### The surface energy and mean nearest-neighbour distance of films with (10-10) faces that contain oxygen

We look at the surface energy and mean nearest-neighbour distance of 13 films with (10-10) faces that contain oxygen. The numbers are calculated, not measured. The method is MACE-MPA-0, and the program is MACE.

| crystal | crystal structure | film | surface energy (J/m²) | mean nearest-neighbour distance (Å) |
|---|---|---|---|---|
| Ti2CO(10-10) | R-3m | 3.5 Å | 2.3 | 1.99 |
| CuScO2(10-10) | R-3m | 3.7 Å | 1.8 | 1.89 |
| MgZnO2(10-10) | R-3m | 4.4 Å | 1.8 | 1.92 |
| AlInO3(10-10) | P6_3/mmc | 8.5 Å | 0.9 | 1.92 |
| Y2CO(10-10) | R-3m | 4.0 Å | 1.4 | 2.19 |
| TiO(10-10) | P-62m | 11.4 Å | 1.1 | 2.00 |
| K2Si2Pb2O7(10-10) | P-3 | 14.9 Å | 0.4 | 1.90 |
| LaScO3(10-10) | P6_3/mmc | 6.5 Å | 0.6 | 2.12 |
| Ti2O(10-10) | CdI2 type | 10.2 Å | 2.1 | 2.10 |
| MgZn2Cd3O6(10-10) | P31m | 15.2 Å | 0.6 | 2.03 |
| ScAl2GaO6(10-10) | P-3m1 | 10.9 Å | 1.1 | 1.89 |
| AlAuO2(10-10) | P6_3/mmc | 10.2 Å | 0.8 | 1.96 |
| BeO(10-10) | wurtzite | 4.7 Å | 0.8 | 1.52 |

For these crystals, the mean nearest-neighbour distance and the surface energy appear unrelated. Compare CuScO2(10-10) with K2Si2Pb2O7(10-10). The mean nearest-neighbour distance is almost equal, 1.89 Å against 1.90 Å. The surface energy, however, is 1.8 J/m² against 0.4 J/m².